## Crystals that contain carbon: maximum zone-centre phonon frequency without LO shift and minimum direct gap

We list below the maximum zone-centre phonon frequency without LO shift and minimum direct gap of 15 crystals that contain carbon. None of these numbers is measured: all come from r2SCAN calculations run in the unnamed code.

| crystal | max. phonon at Γ, no LO shift (cm⁻¹) | minimum direct gap (eV) |
|---|---|---|
| ScAl3C3 (P6_3/mmc) | 829.59 | 1.72 |
| Mg2C (antifluorite) | 414.77 | 1.96 |
| SiC (P6_3mc) | 929.25 | 3.78 |
| CO2 (P4_12_12) | 1264.98 | 7.70 |
| TiSiC2 (P-4m2) | 774.44 | 0.82 |
| MgC2 (rutile) | 1977.68 | 3.27 |
| LuIn3C3 (P6_3/mmc) | 618.66 | 0.48 |
| ScGa3C3 (P6_3/mmc) | 699.67 | 1.83 |
| Ca2C (antifluorite) | 268.58 | 0.41 |
| CaCdC2O6 (R-3) | 1422.89 | 5.04 |
| Al4C3 (R-3m) | 883.51 | 2.40 |
| ScIn3C3 (P6_3/mmc) | 644.77 | 0.62 |
| SiGe2C3 (P3m1) | 848.24 | 3.65 |
| GeC (P6_3mc) | 784.92 | 3.51 |
| CaZnC2O6 (R-3) | 1425.78 | 5.71 |

On the whole, the minimum direct gap is larger where the maximum zone-centre phonon frequency without LO shift is higher, although this is a tendency and not a strict rule. One exception: TiSiC2 has a higher maximum zone-centre phonon frequency without LO shift than Mg2C (774.44 cm⁻¹ against 414.77 cm⁻¹), while its minimum direct gap is smaller (0.82 eV against 1.96 eV). Of the crystals in the table, 3 contain oxygen. Their mean minimum direct gap is 6.15 eV, while that of the others is 2.04 eV. The minimum direct gap is largest for CO2, at 7.70 eV, and smallest for Ca2C, at 0.41 eV. In ScAl3C3 1.72 eV, ScGa3C3 1.83 eV, ScIn3C3 0.62 eV, one element moves down its group, but the minimum direct gap does not follow a steady rise or fall.